The table lists 8 crystals that contain phosphorus with their band gaps, calculated with LDA in SIESTA 5.4.2. Each crystal structure had been relaxed with r2SCAN+D3(BJ) beforehand. The formula alone fixes the mean atomic mass, so this column is not a calculated result.

| crystal | structure | band gap (eV) | mean atomic mass (u) |
|---|---|---|---|
| AgBiP2Se6 | R-3 | 1.25 | 85.3 |
| AuSbP2Se6 | C2 | 1.06 | 85.5 |
| AgSbP2Se6 | C2 | 1.05 | 76.5 |
| CuSbP2Se6 | C2 | 0.79 | 72.1 |
| AlB3P4 | C2/m | 0.00 | 22.9 |
| AlB5P2N4 | Amm2 | 0.00 | 16.6 |
| GaB5P2N4 | Amm2 | 0.00 | 20.1 |
| GaB2PN2 | P3m1 | 0.00 | 25.1 |

Along CuSbP2Se6 0.79 eV, AgSbP2Se6 1.05 eV, AuSbP2Se6 1.06 eV, where one element is replaced by the next in its group, the band gap grows step by step. Comparing any two crystals, the one with the higher mean atomic mass usually has the larger band gap too. AuSbP2Se6 and AgBiP2Se6 go against this tendency: AuSbP2Se6 has the higher mean atomic mass (85.5 u against 85.3 u), yet its band gap, 1.06 eV, is smaller than that of AgBiP2Se6, 1.25 eV. Of the crystals listed, 4 contain selenium. Their mean band gap is 1.04 eV, compared with 0.00 eV for the others.